Crystals of space group I4/mmm: shear modulus, mean nearest-neighbour distance and transverse speed of sound

Take 8 crystals of space group I4/mmm. Their shear modulus, mean nearest-neighbour distance and transverse speed of sound, as listed below, were obtained from EAM calculations in LAMMPS 22 Jul 2025.

| crystal | shear modulus (GPa) | mean nearest-neighbour distance (Å) | transverse speed of sound (km/s) |
|---|---|---|---|
| Fe2NiPt | 45.19 | 2.5469 | 1.9 |
| CoAg2 | 47.02 | 2.7050 | 2.2 |
| Fe3Ni4Pt | 57.13 | 2.5083 | 2.3 |
| Fe2NiPd5 | 55.81 | 2.6784 | 2.3 |
| CoCu2 | 56.49 | 2.5307 | 2.5 |
| Co2Cu | 61.53 | 2.4988 | 2.6 |
| TaW5Mo2 | 134.86 | 2.7539 | 2.8 |
| Al2Cu | 71.96 | 2.5701 | 3.9 |

TaW5Mo2 has the largest mean nearest-neighbour distance here, 2.7539 Å. Co2Cu has the smallest, 2.4988 Å. For these crystals, the transverse speed of sound and the mean nearest-neighbour distance show no clear link.